We calculated the formation energy and mean nearest-neighbour distance of 6 crystals of space group P-6m2 with PBEsol, running the calculations in GPAW 26.7.0. The table gathers the results.

```
crystal    formation energy (eV/atom)  mean nearest-neighbour distance (Å)
Sc2PtSnO6                       -2.07                                2.060
AlGaMo4C2                       -0.21                                2.265
ZrNi6Si4                        -0.74                                2.302
CaCdAsCl                        -1.07                                2.676
LiMg7                           -0.02                                3.111
K6SeC                            0.27                                3.120
```

There is a tendency here, though not a strict law. A larger mean nearest-neighbour distance generally goes with a higher formation energy. Not every pair follows this rule. CaCdAsCl has a larger mean nearest-neighbour distance than AlGaMo4C2 (2.676 Å against 2.265 Å), yet its formation energy is lower: -1.07 eV/atom against -0.21 eV/atom. Scanning the formation energy column, you will find the largest value for K6SeC, at 0.27 eV/atom, and the smallest for Sc2PtSnO6, at -2.07 eV/atom.